Calculated mean nearest-neighbour distance, density and effective electron mass for a set of crystals of space group P4/mmm

For 11 crystals of space group P4/mmm, the mean nearest-neighbour distance, density and effective electron mass given here were obtained from calculations with r2SCAN+rVV10, performed in the unnamed plane-wave code.

```
crystal    mean nearest-neighbour distance (Å)  density (g/cm³)  electron mass (mₑ)
K2NiCl4                                   2.47              2.4                1.38
K2PdCl4                                   2.57              2.8                0.98
K2PtCl4                                   2.56              3.5                0.84
CaHfAl2O6                                 1.96              6.4                0.59
HfAl2SnO6                                 1.97              7.5                0.53
K2BrCl                                    3.20              2.5                0.41
Ca3HgO4                                   2.36              5.8                0.35
HfGe2SnO6                                 2.17              6.8                0.30
CaSn2PbO6                                 2.18              7.3                0.28
BaSn2PbO6                                 2.21              8.2                0.25
KLaSn2O6                                  2.18              6.4                0.24
```

The effective electron mass ranges from 0.24 mₑ for KLaSn2O6 to 1.38 mₑ for K2NiCl4. Crystals with a larger effective electron mass generally have a lower density, although the relation is not strict. One deviation concerns HfAl2SnO6 and KLaSn2O6. The effective electron mass is larger for HfAl2SnO6, at 0.53 mₑ against 0.24 mₑ, but the density of HfAl2SnO6, 7.5 g/cm³, is higher than that of KLaSn2O6, 6.4 g/cm³. Descending one group of the periodic table in a single element gives the series K2NiCl4 1.38 mₑ, K2PdCl4 0.98 mₑ, K2PtCl4 0.84 mₑ, along which the effective electron mass decreases throughout.